The table below collects the elastic constant C12, elastic constant C33 and Debye temperature of 9 crystals of space group R-3m, all of which were calculated with PBEsol in VASP.

```
crystal	C12 (GPa)	C33 (GPa)	elastic Debye temperature (K)
LiAu3O2	94.6	101.5	124.68
Na4HgAs2	10.2	56.3	185.86
InSbTe2	21.1	49.4	195.68
K5ICl4	9.5	24.4	204.05
Ni3Pb2S2	57.8	123.7	234.83
Ni2PtSi4	176.3	388.4	426.98
Ga4C3	107.7	259.2	586.58
LuZrN2	110.4	425.6	589.05
YSc2GaN4	134.6	396.2	633.25
```

As a rough tendency, rather than a strict rule, the Debye temperature is higher for those crystals whose elastic constant C33 is higher. The comparison between LiAu3O2 and K5ICl4 does not fit this picture. The elastic constant C33 of LiAu3O2 is 101.5 GPa, higher than the 24.4 GPa of K5ICl4, but the Debye temperature of LiAu3O2 is lower, at 124.68 K compared with 204.05 K. Within this set, YSc2GaN4 has the highest Debye temperature, at 633.25 K, whereas LiAu3O2 has the lowest Debye temperature, at 124.68 K.